**Calculated volume per atom, Debye temperature, entropy at 298 K and linear thermal expansion coefficient at 300 K for crystals of space group Cmcm that contain silicon**

We calculated the volume per atom, Debye temperature, entropy at 298 K and linear thermal expansion coefficient at 300 K of 9 crystals of space group Cmcm that contain silicon with PBEsol, using VASP 6.6.1, and list them in the table.

| crystal | volume per atom (Å³) | elastic Debye temperature (K) | entropy at 298 K (J/(K·mol of atoms)) | linear thermal expansion at 300 K (×10⁻⁶/K) |
|---|---|---|---|---|
| BaSi | 30.461 | 217.85 | 38.77 | 11.8 |
| SrSi | 26.805 | 334.10 | 33.94 | 13.3 |
| Si | 21.586 | 551.25 | 20.86 | 1.1 |
| YSi | 21.062 | 457.97 | 27.98 | 8.8 |
| ScSi | 17.664 | 584.92 | 23.08 | 8.8 |
| ZrSi2 | 16.333 | 588.01 | 22.88 | 8.1 |
| HfSi2 | 15.893 | 462.23 | 25.20 | 8.3 |
| NbSi | 15.110 | 528.63 | 24.47 | 7.7 |
| TiSi | 14.511 | 639.56 | 20.18 | 7.6 |

The volume per atom ranges from 14.511 Å³ for TiSi up to 30.461 Å³ for BaSi. Crystals with a higher Debye temperature tend to have a smaller volume per atom. One exception is Si, which has a higher Debye temperature than HfSi2 (551.25 K against 462.23 K) but a larger volume per atom (21.586 Å³ against 15.893 Å³).